Computed substitution energy and density of states near the Fermi level of point defects in crystals that contain cobalt

Calculations with r2SCAN in GPAW gave the substitution energy and density of states near the Fermi level for 11 point defects in crystals that contain cobalt, which are tabulated below.

```
crystal,crystal structure,defect,substitution energy (eV),DOS within 0.4 eV of the Fermi level (states/eV per atom)
V7Co,Im-3m,"Mo-doped, cell of 32 atoms",-0.254,1.19
CsCo2As2,I4/mmm,"Ni-doped, cell of 25 atoms",0.044,0.59
CoWP,Pnma,"Re-doped, cell of 24 atoms",0.239,0.56
Ti3Co3SiGe2,P-6,"Al-doped, cell of 27 atoms",0.319,0.65
AlCo2Si2,P-3m1,"Zn-doped, cell of 45 atoms",0.977,0.35
Ti4Co7Ge6,Im-3m,"Sn-doped, cell of 34 atoms",1.221,0.75
ZrGaCo2,Heusler,"Pb-doped, cell of 32 atoms",1.376,0.47
Co9S8,Fm-3m,"Ga-doped, cell of 34 atoms",1.529,0.54
Al3CoCuIr,P4mm,"Cd-doped, cell of 24 atoms",1.612,0.24
Co2NiS4,spinel,"Sb-doped, cell of 28 atoms",2.127,0.43
CoNi3Si8,I4/mmm,"Sb-doped, cell of 24 atoms",2.162,0.22
```

Crystals with a higher density of states near the Fermi level mostly showed a lower substitution energy. The comparison of Sn-doped Ti4Co7Ge6 with Re-doped CoWP ran counter to this: a density of states near the Fermi level of 0.75 states/eV per atom against 0.56 states/eV per atom came with a substitution energy of 1.221 eV against 0.239 eV, so the substitution energy of Sn-doped Ti4Co7Ge6 was higher.

Ga-doped Co9S8 and Zn-doped AlCo2Si2 formed a further exception: the density of states near the Fermi level of Ga-doped Co9S8 was higher (0.54 states/eV per atom against 0.35 states/eV per atom), whereas its substitution energy was higher (1.529 eV against 0.977 eV). Of the crystals listed, Sb-doped CoNi3Si8 had the highest substitution energy (2.162 eV) and Mo-doped V7Co the lowest (-0.254 eV).

Neutral defects were assumed throughout. Atoms added or removed were exchanged with the pure elements when computing defect energies.